Point defects in crystals that contain selenium compared by maximum shift of a host atom, gap between filled and empty levels and outward shift of the neighbours

The table below lists the maximum shift of a host atom, gap between filled and empty levels and outward shift of the neighbours of 10 point defects in crystals that contain selenium, all calculated with r2SCAN+rVV10 in the unnamed plane-wave code.

| crystal | crystal structure | defect | max. shift of a host atom (Å) | gap between filled and empty levels (eV) | mean outward shift of neighbours (Å) |
|---|---|---|---|---|---|
| WMoSe2S2 | P3m1 | Mo vacancy (next to 6 Se), cell of 35 atoms | 0.04 | 0.000 | −0.025 |
| Zn4SeS3 | P3m1 | S vacancy (site 2 of 3), cell of 31 atoms | 0.59 | 1.573 | −0.207 |
| InCuSiSe4 | I-4 | Si vacancy, cell of 34 atoms | 0.80 | 1.066 | −0.496 |
| Zn2SeS | P3m1 | Se-on-S antisite (site 2 of 3), cell of 48 atoms | 0.10 | 2.071 | 0.079 |
| ZnAlGaSe4 | I-4 | Ga-on-Al antisite, cell of 35 atoms | 0.03 | 2.446 | 0.018 |
| WMo3Te6Se2 | P3m1 | Mo vacancy (site 1 of 3), cell of 35 atoms | 0.26 | 0.000 | 0.048 |
| Hf2SnSe3S3 | P3m1 | S vacancy (site 2 of 3), cell of 62 atoms | 0.58 | 0.573 | 0.076 |
| GeBi3SbSe7 | P3m1 | Ge-on-Se antisite (site 7 of 7), cell of 36 atoms | 0.15 | 0.046 | −0.120 |
| WMoSe4 | P-6m2 | Se vacancy (next to 3 Mo), cell of 23 atoms | 0.05 | 0.287 | −0.043 |
| W2Mo2Se3S5 | P3m1 | Mo-on-W antisite (next to 3 S and 3 Se), cell of 48 atoms | 0.01 | 0.401 | 0.001 |

Among these crystals, no consistent link between the gap between filled and empty levels and the outward shift of the neighbours stands out. On average, the gap between filled and empty levels is 2.030 eV for the 3 crystals that contain zinc and 0.339 eV for the remaining ones.